**Computed maximum atomic spin moment and volume per atom for crystals that contain fluorine**

The maximum atomic spin moment and volume per atom in this table rest on calculations with PBE+U in VASP 6.6.1 and cover 8 crystals that contain fluorine.

```
crystal    structure  max. spin moment of an atom (μB)  volume per atom (Å³)
TlFeO2F2         P-1                               4.3                 12.87
FeSO4F          C2/c                               4.4                 12.47
Rb2CaCoF6     P4/mmm                               2.8                 16.35
NaNiOF2          P-1                               2.1                 15.80
KFe3F10         Pma2                               4.4                 13.21
CdFeF4        I4/mcm                               3.8                 13.05
NiAg2F5         C2/c                               1.8                 13.72
MnCu2F6       P2_1/c                               4.5                 12.53
```

- The volume per atom and the maximum atomic spin moment mostly run in opposite directions: a larger volume per atom usually comes with a smaller maximum atomic spin moment.
- Against the trend, the maximum atomic spin moment of Rb2CaCoF6 is larger than that of NiAg2F5, 2.8 μB against 1.8 μB, although its volume per atom is larger, 16.35 Å³ against 13.72 Å³.
- The mean volume per atom is 12.90 Å³ for the 4 crystals that contain iron and 14.60 Å³ for all other entries.
- The table places Rb2CaCoF6 at the top in volume per atom with 16.35 Å³ and FeSO4F at the bottom with 12.47 Å³.

These calculations say nothing about whether every crystal listed here can be made, and some are known only on paper.